## Computed distance to the site's neighbours, density of states near the Fermi level and change in volume per atom across point defects in crystals that contain tantalum

The table below lists the distance to the site's neighbours, density of states near the Fermi level and change in volume per atom of 11 point defects in crystals that contain tantalum, all calculated with PBEsol in the unnamed code.

```
crystal,crystal structure,defect,mean distance to neighbours (Å),DOS within 0.4 eV of the Fermi level (states/eV per atom),change in volume (%)
TaNbP2,Cm,"W-doped, cell of 36 atoms",2.4909,0.22,-0.57
Zr5TaGe4,P4/m,"Si-doped, cell of 30 atoms",2.7418,0.62,-0.31
TaAl3,I4/mmm,"As-doped, cell of 36 atoms",2.8308,0.27,0.16
TaNb2N3,P-6m2,3.7% O,2.2355,0.08,0.05
Ta2WMoP4,Amm2,"As-doped, cell of 24 atoms",2.5373,0.34,0.90
Hf3Ta3BC5,Cm,11.1% Ti,2.2333,0.26,-0.35
Ta2Si,I4/mcm,12.5% As,2.6322,0.60,0.45
TaSiC2,R3m,"Ga-doped, cell of 64 atoms",2.0640,0.33,0.56
Ti3Ta2Si3,Ama2,"Al-doped, cell of 32 atoms",2.7487,0.74,0.63
Ta5W4Mo,P4/mmm,"Zr-doped, cell of 40 atoms",2.8060,0.77,0.43
Ta,bcc,1.85% Y,2.9535,1.28,0.46
```

- The distance to the site's neighbours is largest for Ta with 1.85% Y, at 2.9535 Å, and smallest for Ga-doped TaSiC2, at 2.0640 Å.
- If you plot the density of states near the Fermi level against the distance to the site's neighbours, most points follow a rising trend, so a larger distance to the site's neighbours usually means a higher density of states near the Fermi level.
- Not every pair follows the trend. Compare W-doped TaNbP2 and Ga-doped TaSiC2: the distance to the site's neighbours is 2.4909 Å for W-doped TaNbP2 and 2.0640 Å for Ga-doped TaSiC2, while the density of states near the Fermi level is 0.22 states/eV per atom and 0.33 states/eV per atom, so here the density of states near the Fermi level is lower for the crystal whose distance to the site's neighbours is larger.
- Compare As-doped TaAl3 and Zr-doped Ta5W4Mo: their distance to the site's neighbours is almost the same (2.8308 Å and 2.8060 Å), but their density of states near the Fermi level clearly differs, 0.27 states/eV per atom against 0.77 states/eV per atom.